# Crystals that contain cobalt: net spin moments per atom

This entry collects net spin moments per atom of 14 crystals that contain cobalt. We calculated everything with PBEsol, using VASP. Mean atomic mass is worked out from the formula, not computed in the runs.

| crystal | structure | mean atomic mass (u) | net moment per atom (μB) |
|---|---|---|---|
| Fe6Co5Pt | Pmmm | 68.73 | 2.15 |
| Fe2CoPt | I4/mmm | 91.43 | 1.79 |
| Fe2Co3Ni2Pd | Pmmm | 64.04 | 1.46 |
| FeCo3Ni3Pd2 | P31m | 69.06 | 1.15 |
| Co7Cu3 | Amm2 | 60.32 | 1.09 |
| MnCoN | Pnma | 42.63 | 0.95 |
| Co3Ni4Cu | P2/m | 59.39 | 0.91 |
| CoNiPt2 | P4/mmm | 126.95 | 0.86 |
| Y2AlGaCo8 | Cmmm | 62.17 | 0.66 |
| VFeCo2N | Pmmm | 47.73 | 0.59 |
| Al4CoCuO8 | F-43m | 25.60 | 0.29 |
| CoCu5 | P2/m | 62.78 | 0.22 |
| Co3Pt3Mo2 | Pmmm | 119.24 | 0.19 |
| Co3Pd3Mo2 | Pmmm | 85.99 | 0.12 |

Sorting by net spin moment per atom leaves the mean atomic mass column without any clear trend. Fe6Co5Pt comes out with the largest net spin moment per atom, 2.15 μB. The smallest net spin moment per atom belongs to Co3Pd3Mo2, at 0.12 μB. The 5 crystals that contain iron have a mean net spin moment per atom of 1.43 μB. For the others the mean is 0.59 μB.

Whether all of these crystals can be made is not something these calculations tell us, and some of them exist only on paper.